The table lists the density and volume per atom of 11 crystals that contain lead, calculated with PET-MAD-S 1.6 in UPET. The mean atomic mass was not a result of the calculations but followed from the chemical formula.

| crystal | density (g/cm³) | volume per atom (Å³) | mean atomic mass (u) |
|---|---|---|---|
| SrSnPb2 (P4/mmm) | 8.4 | 30.7 | 155.18 |
| LiPb (P4/mmm) | 8.0 | 22.3 | 107.07 |
| La2HfPbO6 (R-3) | 7.8 | 16.1 | 75.95 |
| Pb2TeS (Imma) | 7.7 | 31.1 | 143.51 |
| Pb6SeS5 (P2/m) | 7.5 | 27.2 | 123.54 |
| CaPb3F8 (Pm-3m) | 6.9 | 16.4 | 67.81 |
| Li2InPb (Cmcm) | 6.6 | 21.0 | 83.97 |
| PbSnS2 (Cm) | 6.2 | 25.9 | 97.51 |
| PbS (P4_2/mmc) | 6.1 | 32.6 | 119.63 |
| Sr4PdPb (Pmn2_1) | 5.1 | 35.9 | 110.68 |
| Sc2PbS4 (Pnma) | 4.6 | 21.7 | 60.76 |

A higher mean atomic mass was, as a rule, accompanied by a larger volume per atom. The comparison of SrSnPb2 with Sr4PdPb ran counter to this: a mean atomic mass of 155.18 u against 110.68 u came with a volume per atom of 30.7 Å³ against 35.9 Å³, so the volume per atom of SrSnPb2 was smaller. The largest volume per atom in the table was found for Sr4PdPb, at 35.9 Å³, and the smallest for La2HfPbO6, at 16.1 Å³.